# Formation energy and elastic constant C33 across a set of crystals of space group P3m1

The table summarizes MACE-MPA-0 results from MACE for the formation energy and elastic constant C33 of 14 crystals of space group P3m1.

```
crystal,formation energy (eV/atom),C33 (GPa)
TiTa2NbN4,-1.27,474
Nb2Si3C5,-0.08,367
CoIrMo2,0.10,363
Al3In2BN6,-0.58,359
HfSi4Ge2C3,-0.04,257
GaIn2N3,-0.10,243
Si3Ge,0.01,189
Al2GaCu2,-0.14,187
LuInO3,-2.68,171
GdScO3,-3.55,162
NbRuN2,-0.26,161
GaInSbN,0.07,114
Al3Ga4InSb8,-0.16,96
Zn5HgTe6,-0.44,85
```

Of all entries, TiTa2NbN4 shows the highest elastic constant C33, 474 GPa, and Zn5HgTe6 the lowest, 85 GPa. The elastic constant C33 does not follow the formation energy in any clear way across this set.